Calculated electron affinity, ionisation energy and effective electron mass for single layers

Below you will find electron affinity, ionisation energy and effective electron mass of 12 single layers. The numbers come from LDA calculations run in VASP 6.6.1. The geometries were taken as relaxed with PBE+D3(BJ), a different method from the one used for these results.

```
crystal    electron affinity (eV)  ionisation energy (eV)  electron mass (mₑ)
CuTe2Cl                       4.4                   5.281               1.572
As2Se3                        4.1                   5.446               0.942
ZrSnSe3S                      5.5                   6.176               0.550
AlAgCl4                       3.6                   6.609               0.416
Zr2PtSnS8                     5.7                   6.494               0.404
GaS                           4.1                   6.493               0.211
GaInSeS                       4.8                   6.042               0.190
InSe                          4.7                   6.222               0.169
GaSe                          4.2                   6.075               0.146
As4Se3S3                      4.7                   5.529               0.138
BiSbTe3                       4.5                   5.353               0.089
Bi3SbTe6                      4.6                   5.465               0.088
```

The largest effective electron mass in the table belongs to CuTe2Cl, at 1.572 mₑ, and the smallest to Bi3SbTe6, at 0.088 mₑ. There is no obvious pattern connecting effective electron mass with electron affinity in the table.